The table lists the work function and density of states near the Fermi level of 13 films with (100) faces, calculated with BLYP in SIESTA. The calculations rest on structures relaxed earlier with PBE.

| crystal | crystal structure | film | work function (eV) | DOS within 0.2 eV of the Fermi level (states/eV per atom) |
|---|---|---|---|---|
| Ni2Pd(100) | Immm | 6.6 Å | 3.93 | 1.87 |
| Ni2PtRu(100) | – | 9 Å, Ru at the surface | 4.56 | 1.70 |
| Ni2CuPt(100) | – | 9 Å, Cu at the surface | 4.33 | 1.31 |
| YTiSi(100) | P4/nmm | 4.0 Å | 1.99 | 0.87 |
| HfTiN(100) | Pmn2_1 | 7.9 Å | 2.38 | 0.84 |
| WMo4(100) | C2/m | 12.9 Å | 3.47 | 0.74 |
| IrWO4(100) | Cmmm | 9.9 Å | 5.20 | 0.61 |
| CuAu2Pt3(100) | C2/m | 17.3 Å | 4.91 | 0.59 |
| WMoSi2Ge2(100) | C2/m | 12.1 Å | 4.05 | 0.58 |
| TiNiSiGe(100) | Pmn2_1 | 7.7 Å | 3.80 | 0.56 |
| Co2NiSi6(100) | Immm | 5.7 Å | 4.37 | 0.50 |
| ZnAl2Ni(100) | P2_1/m | 6.2 Å | 3.28 | 0.46 |
| Sr2CuO3(100) | Immm | 5.3 Å | 2.07 | 0.28 |

The work function ranges from 1.99 eV for YTiSi(100) to 5.20 eV for IrWO4(100). Knowing the work function of a crystal in this set says little about its density of states near the Fermi level.

A mean work function of 2.72 eV is found for the 3 crystals that contain titanium, compared with 4.02 eV for all others. Ni2CuPt(100) and Co2NiSi6(100) are almost alike in work function, at 4.33 eV and 4.37 eV, while their values of density of states near the Fermi level, 1.31 states/eV per atom and 0.50 states/eV per atom, are well apart.